Calculated outward shift of the neighbours, defect formation energy and density of states near the Fermi level of point defects in crystals that contain sulfur

Below are 12 point defects in crystals that contain sulfur with their outward shift of the neighbours, defect formation energy and density of states near the Fermi level. All values are calculated, with PBE+D3(BJ) in GPAW 26.7.0.

| crystal | crystal structure | defect | mean outward shift of neighbours (Å) | defect formation energy (eV) | DOS within 0.4 eV of the Fermi level (states/eV per atom) |
|---|---|---|---|---|---|
| NbMoSe2S2 | P-6m2 | S vacancy, cell of 23 atoms | 0.14 | 2.9 | 0.30 |
| TaWSe2S2 | P-6m2 | S-on-Se antisite, cell of 24 atoms | -0.02 | -0.7 | 0.35 |
| NbWS4 | P-6m2 | S vacancy (next to 3 Nb), cell of 23 atoms | 0.12 | 2.8 | 0.28 |
| TaMoSe2S2 | P-6m2 | Se-on-Mo antisite, cell of 24 atoms | 0.11 | 4.8 | 0.52 |
| NbMoS4 | P-3m1 | Mo vacancy, cell of 35 atoms | 0.01 | 6.3 | 0.42 |
| VMoSeS3 | P3m1 | Se vacancy, cell of 23 atoms | -0.04 | 2.8 | 0.38 |
| ReMo3S8 | Pmm2 | S-on-Mo antisite (site 3 of 3), cell of 24 atoms | 0.03 | 5.7 | 0.41 |
| HfSeS | P-6m2 | Hf vacancy (next to 6 Se), cell of 23 atoms | -0.23 | 5.1 | 0.30 |
| NbWMo2S8 | Pmm2 | S vacancy (site 1 of 4), cell of 23 atoms | -0.02 | 3.5 | 0.33 |
| HfReSe2S2 | P-6m2 | S-on-Se antisite, cell of 24 atoms | -0.03 | -0.7 | 0.41 |
| TaFeS4 | P-6m2 | S vacancy (next to 3 Ta), cell of 23 atoms | 0.14 | 3.2 | 0.52 |
| NbW3Se4S4 | Pm | Se-on-W antisite (next to 2 S and 4 Se), cell of 24 atoms | 0.09 | 5.0 | 0.40 |

In these data the density of states near the Fermi level shows no clear dependence on the outward shift of the neighbours.